Calculated values of formation energy, density, volume per atom and lattice parameter c, crystals of space group C2 that contain sulfur

Values of formation energy, density, volume per atom and lattice parameter c were calculated for 8 crystals of space group C2 that contain sulfur using PET-MAD-S 1.6+D3(BJ) in UPET 0.3.1 and are tabulated here.

```
crystal,formation energy (eV/atom),density (g/cm³),volume per atom (Å³),c (Å)
Al2Cu2SeS3,-0.9484,3.9,18.78,5.3549
Ga2Cu2SeS3,-0.7186,4.8,19.05,5.3784
In2Cu2SeS3,-0.6490,5.1,21.62,5.5561
Pt2SnSe4S2,-0.4840,7.3,22.39,5.6392
GeSnTe2S2,-0.2830,4.6,30.43,5.6845
ZnCd2S3,-0.9162,4.7,22.87,8.0423
Zn2Cd4TeS5,-0.8337,4.9,24.28,8.1355
NaLiIn4Ag2S8,-0.8876,4.1,24.21,8.3844
```

Of the crystals in the table, NaLiIn4Ag2S8 has the largest lattice parameter c, at 8.3844 Å, and Al2Cu2SeS3 has the smallest lattice parameter c, at 5.3549 Å. As a rule, the volume per atom rises as the lattice parameter c rises, although individual crystals deviate. NaLiIn4Ag2S8 is an exception to this: its lattice parameter c is larger than that of GeSnTe2S2 (8.3844 Å against 5.6845 Å), yet its volume per atom is smaller (24.21 Å³ against 30.43 Å³). With lattice parameter c values of 5.6392 Å and 5.6845 Å, Pt2SnSe4S2 and GeSnTe2S2 are close in lattice parameter c. Their volume per atom values, 22.39 Å³ and 30.43 Å³, are not.

Not every crystal here is known to be makeable. Some exist only on paper, and calculations of this kind do not settle the question.